The table below lists the formation energy, mean nearest-neighbour distance, bulk modulus and shear modulus of 8 crystals of space group Pm, as calculated with SevenNet-l3i5+D3(BJ) in SevenNet.

```
crystal      formation energy (eV/atom)  mean nearest-neighbour distance (Å)  bulk modulus (GPa)  shear modulus (GPa)
Si3Ge2SnN8                       -0.546                               1.7861               135.9                72.90
ScGaInN3                         -0.730                               2.0289               147.9                51.32
ZnSn5O6                          -1.301                               2.1543                33.1                20.02
ZnHg5S6                          -0.313                               2.4800                57.6                12.88
W3MoTe2Se6                       -0.476                               2.5684                51.1                18.24
In8Te3Se3S2                      -0.424                               2.6771                24.9                10.24
Bi4SeS5                          -0.464                               2.7807                37.2                18.04
Bi4Se5S                          -0.411                               2.8597                31.3                15.10
```

Among all entries, the formation energy is highest for ZnHg5S6, with -0.313 eV/atom, and lowest for ZnSn5O6, with -1.301 eV/atom. In general, the higher the shear modulus, the lower the formation energy, with some exceptions. The comparison of Si3Ge2SnN8 with ZnSn5O6 runs against this tendency. Although the shear modulus of Si3Ge2SnN8 is higher, at 72.90 GPa compared with 20.02 GPa, its formation energy of -0.546 eV/atom is higher than the -1.301 eV/atom of ZnSn5O6. Taking separately the 4 crystals that contain sulfur, one obtains a mean formation energy of -0.403 eV/atom. The other crystals give a mean of -0.763 eV/atom.